The table below lists the mean nearest-neighbour distance and surface energy of 6 films with (111) faces that contain gold, all calculated with MACE-MPA-0 in MACE.

```
crystal     crystal structure   film  mean nearest-neighbour distance (Å)  surface energy (J/m²)
AuPt3(111)         Cu3Au type  4.6 Å                                2.777                    1.3
AuBi2(111)           fluorite  8.2 Å                                3.027                    0.3
Cu3Au(111)         Cu3Au type  6.6 Å                                2.614                    1.0
Au(111)                   fcc  9.4 Å                                2.936                    0.7
Al2Au(111)       antifluorite  6.9 Å                                2.568                    0.9
Co3Au(111)         Cu3Au type  6.3 Å                                2.487                    1.4
```

The values of mean nearest-neighbour distance span the interval between Co3Au(111), at 2.487 Å, and AuBi2(111), at 3.027 Å. The mean nearest-neighbour distance and the surface energy tend to move in opposite directions: most crystals with a larger mean nearest-neighbour distance have a lower surface energy. Not every pair follows this rule. With 2.777 Å against 2.568 Å, AuPt3(111) has a larger mean nearest-neighbour distance than Al2Au(111), but its surface energy is higher: 1.3 J/m² compared with 0.9 J/m².